**Crystals that contain yttrium: calculated mean nearest-neighbour distance and band gap**

We report the mean nearest-neighbour distance and band gap of 10 crystals that contain yttrium. Every value results from a calculation with PBE in VASP 6.6.1.

```
crystal    structure  mean nearest-neighbour distance (Å)  band gap (eV)
YHfTi2          Pmm2                                3.001          0.000
LaY2S3          Immm                                2.776          0.000
GdY             R-3m                                3.579          0.000
YMn6Ge5Sn      P-6m2                                2.579          0.000
Y4PSe3         Pm-3m                                2.869          0.000
YGa3N4          C2/m                                2.100          0.931
LaY2NbO7        Cmcm                                2.108          3.004
Y2SiO5          Cmcm                                1.916          3.674
LuYGa2O6       I-42m                                2.026          3.728
YF3            Fm-3m                                2.418          5.716
```

The mean nearest-neighbour distance and the band gap run in opposite directions: where the mean nearest-neighbour distance is larger, the band gap is usually smaller. Compared with YGa3N4, YF3 has a larger mean nearest-neighbour distance (2.418 Å against 2.100 Å), yet a larger band gap (5.716 eV against 0.931 eV), contrary to the trend. Averaged over the 3 crystals that contain oxygen, the band gap is 3.469 eV. The other crystals give a mean of 0.950 eV. With PBE, band gaps typically come out smaller than in experiment.